The table lists the ionisation energy, mean nearest-neighbour distance, surface energy and band gap of 13 films with (100) faces, all calculated with r2SCAN in the unnamed plane-wave code.

| crystal | crystal structure | film | ionisation energy (eV) | mean nearest-neighbour distance (Å) | surface energy (J/m²) | band gap (eV) |
|---|---|---|---|---|---|---|
| ScHfTaO6(100) | P4_2nm | 7.2 Å | 7.9 | 1.951 | 1.4 | 3.858 |
| ZrO2(100) | P2_1/c | 5.1 Å | 7.6 | 2.006 | 1.6 | 3.884 |
| BeCdSn2P4(100) | I-4 | 11.3 Å | 5.1 | 2.323 | 0.8 | 1.108 |
| ZrGeO4(100) | C2/m | 16.9 Å | 7.0 | 1.848 | 0.7 | 4.149 |
| LaTaO4(100) | I-4m2 | 6.0 Å | 5.4 | 1.995 | 0.7 | 2.327 |
| TaZn2N3(100) | Cmc2_1 | 9.7 Å | 5.8 | 1.931 | 1.1 | 2.588 |
| Mg2SbN3(100) | Cmc2_1 | 15.4 Å | 5.1 | 1.997 | 1.4 | 1.988 |
| SiO2(100) | P4_32_12 | 7.5 Å | 8.3 | 1.614 | 0.6 | 6.506 |
| Lu4S5O(100) | C2 | 19.6 Å | 5.8 | 2.417 | 0.7 | 2.892 |
| Mg2ZnCd2S5(100) | Imm2 | 4.0 Å | 6.3 | 2.352 | 0.5 | 3.008 |
| KAgSb2S4(100) | C2 | 13.6 Å | 5.0 | 2.538 | 0.1 | 1.767 |
| InAg2BS4(100) | I-4 | 13.9 Å | 5.2 | 2.136 | 0.7 | 1.581 |
| Sr2ZrTiO6(100) | I4/m | 11.4 Å | 6.3 | 2.048 | 1.2 | 3.420 |

Crystals with a larger band gap mostly have a higher ionisation energy as well. An exception appears between ZrGeO4(100) (band gap 4.149 eV, ionisation energy 7.0 eV) and ScHfTaO6(100) (band gap 3.858 eV, ionisation energy 7.9 eV). The band gap is larger for ZrGeO4(100), but its ionisation energy is lower. The 7 crystals that contain oxygen have a mean band gap of 3.862 eV, the others one of 2.007 eV.